**Table of distance to the site's neighbours and change in volume per atom for ruthenium-doped crystals**

Below are the distance to the site's neighbours and change in volume per atom of 16 ruthenium-doped crystals. All values were calculated with MACE-MPA-0 in MACE.

```
crystal	crystal structure	defect	mean distance to neighbours (Å)	change in volume (%)
CoP3	Im-3	Ru-doped, cell of 32 atoms	2.3305	1.605
TaCo2	cubic Laves	Ru-doped, cell of 24 atoms	2.4458	1.340
FeCo2NiB2	Cm	Ru-doped, cell of 36 atoms	2.5137	1.163
FeNi3	Cu3Au type	Ru-doped, cell of 32 atoms	2.5448	1.108
AlCo	R-3m	Ru-doped, cell of 32 atoms	2.6297	0.918
CoPt	P4/mmm	Ru-doped, cell of 32 atoms	2.6983	0.713
FeNi	Cmmm	Ru-doped, cell of 36 atoms	2.5533	0.575
Cu2ZnSnS4	I-42m	Ru-doped, cell of 32 atoms	2.2994	0.503
Cu2O	Pn-3m	Ru-doped, cell of 24 atoms	2.0248	0.266
Os	hcp	Ru-doped, cell of 36 atoms	2.7218	-0.020
Al4CuIr	I422	Ru-doped, cell of 24 atoms	2.5609	-0.129
Al2CuPt2	P3m1	Ru-doped, cell of 30 atoms	2.6433	-0.291
ZnS	wurtzite	Ru-doped, cell of 36 atoms	2.3043	-0.417
VMoN2	P-6m2	Ru-doped, cell of 32 atoms	2.1562	-0.461
Pt	fcc	Ru-doped, cell of 27 atoms	2.7797	-0.600
KNbO3	Amm2	Ru-doped, cell of 40 atoms	2.0025	-1.663
```

Ru-doped CoP3 had the largest change in volume per atom, 1.605 %, and Ru-doped KNbO3 the smallest, -1.663 %. Across the table, the change in volume per atom gave no clear indication of the distance to the site's neighbours. The mean change in volume per atom was 1.148 % for the 5 crystals that contain cobalt, against -0.103 % for the rest.